# Distance to the site's neighbours and change in volume per atom of point defects in crystals that contain gallium

Each row of the table is one of 8 point defects in crystals that contain gallium. The columns give the distance to the site's neighbours and change in volume per atom from TPSS calculations. VASP 6.6.1 was used for all of them.

| crystal | crystal structure | defect | mean distance to neighbours (Å) | change in volume (%) |
|---|---|---|---|---|
| Ga2InN3 | Cmc2_1 | 25% Si | 1.82 | -1.670 |
| Ga2SbAs | R3m | 25% Si | 2.53 | -0.736 |
| GaInAsP | P3m1 | 12.5% Hg | 2.57 | -0.446 |
| Ga6InSb7 | Imm2 | 14.3% Se | 2.61 | -0.418 |
| Al2GaInSb2As2 | Pm | Pb-doped, +1.2% biaxial strain in the (001) plane, cell of 32 atoms | 2.90 | 0.665 |
| Ga2In2As3P | R3m | Sn-doped, cell of 32 atoms | 2.70 | 1.308 |
| GaSb | zinc blende | 12.5% Ta | 2.71 | 2.019 |
| Ga5Sb4P | R3m | 20% Ge | 2.73 | 2.281 |

The range of the distance to the site's neighbours runs from 1.82 Å for Ga2InN3 with 25% Si to 2.90 Å for Pb-doped Al2GaInSb2As2. The distance to the site's neighbours and the change in volume per atom tend to go together. A larger distance to the site's neighbours mostly comes with a larger change in volume per atom.

Compare Pb-doped Al2GaInSb2As2 with GaSb with 12.5% Ta. The distance to the site's neighbours of Pb-doped Al2GaInSb2As2 is larger, 2.90 Å against 2.71 Å. But the change in volume per atom of Pb-doped Al2GaInSb2As2 is smaller, 0.665 % against 2.019 %. Among the crystals that contain antimony, 5 in all, the mean distance to the site's neighbours is 2.70 Å. Among the remaining ones it is 2.36 Å.